## Computed band gaps of crystals of space group R-3m that contain bromine

The following table covers 8 crystals of space group R-3m that contain bromine and gives their band gaps as calculated with WC in FLEUR MaX-R8.1. A prior PBEsol relaxation fixes the structures used here. The calculations do not produce the mean atomic mass. The formula determines it.

| crystal | mean atomic mass (u) | band gap (eV) |
|---|---|---|
| Fe2SbBr | 78 | 0.0 |
| Fe2PBr | 56 | 0.0 |
| Ca2AsBr | 59 | 1.3 |
| Ca2PBr | 48 | 1.4 |
| Sr2BrN | 67 | 1.8 |
| K2BrCl | 48 | 4.6 |
| Cs2BrCl | 95 | 4.6 |
| K4BrCl3 | 43 | 4.6 |

We see no clear trend linking the mean atomic mass to the band gap in these data. The mean band gap is 4.6 eV over the 3 crystals that contain chlorine and 0.9 eV over the others.